Values of density of states near the Fermi level and maximum shift of a host atom calculated for point defects in crystals that contain copper

Below are the density of states near the Fermi level and maximum shift of a host atom of 8 point defects in crystals that contain copper, obtained from PBEsol calculations in the unnamed code.

| crystal | crystal structure | defect | DOS within 0.4 eV of the Fermi level (states/eV per atom) | max. shift of a host atom (Å) |
|---|---|---|---|---|
| NbCuPd6 | P4/mmm | Cu-on-Nb antisite, cell of 32 atoms | 0.894 | 0.01 |
| Ta6NbCu2Ru5 | Pm | Cu-on-Ru antisite (site 5 of 5), cell of 28 atoms | 0.677 | 0.06 |
| ZnCuS2 | P3m1 | Cu-on-Zn antisite, +2% biaxial strain in the (0001) plane, cell of 36 atoms | 0.564 | 0.08 |
| Cu4Pd | I4/m | B interstitial, cell of 31 atoms | 0.329 | 0.13 |
| CuPd2Sn | P4/mmm | Sn-on-Cu antisite, cell of 32 atoms | 0.442 | 0.17 |
| Cu3SbSe4 | Pmn2_1 | Cu vacancy (site 2 of 2), cell of 31 atoms | 0.397 | 0.18 |
| Al4Cu9 | P-43m | Cu vacancy (site 4 of 6), cell of 51 atoms | 0.212 | 0.29 |
| Cu2AuSn3 | C2/m | N interstitial, cell of 25 atoms | 0.351 | 0.39 |

The maximum shift of a host atom broadly decreases as the density of states near the Fermi level increases across the table. One departure from this trend concerns the Cu vacancy in Cu3SbSe4 and the B interstitial in Cu4Pd. Although the density of states near the Fermi level of the Cu vacancy in Cu3SbSe4 is higher (0.397 states/eV per atom versus 0.329 states/eV per atom), its maximum shift of a host atom is larger (0.18 Å versus 0.13 Å). The Cu-on-Nb antisite in NbCuPd6 has the highest density of states near the Fermi level in the table, at 0.894 states/eV per atom, and the Cu vacancy in Al4Cu9 the lowest, at 0.212 states/eV per atom.